### Table of crystals of space group R3m that contain carbon with mean nearest-neighbour distance, formation energy and density of states near the Fermi level

What follows is a table of 8 crystals of space group R3m that contain carbon. The mean nearest-neighbour distance, formation energy and density of states near the Fermi level in it were calculated at the PBEsol level with VASP.

```
crystal   mean nearest-neighbour distance (Å)  formation energy (eV/atom)  DOS within 0.2 eV of the Fermi level (states/eV per atom)
Si3Ge4C                                2.2431                        0.32                                                        0.1
GeSnC2                                 1.8299                        0.71                                                        0.1
GeSn2C2                                2.1465                        0.57                                                        0.2
Ta4C3                                  2.1845                       -0.63                                                        0.3
Ge2Pb5C3                               2.4571                        1.09                                                        0.3
TiNbGeC                                2.2839                       -0.68                                                        0.6
HfTiC                                  2.1561                       -0.70                                                        0.6
RuWC                                   2.1047                        0.16                                                        0.6
```

The mean nearest-neighbour distance ranges from 1.8299 Å for GeSnC2 up to 2.4571 Å for Ge2Pb5C3. If you compare the density of states near the Fermi level column with the mean nearest-neighbour distance column, there is no clear pattern between them in this set.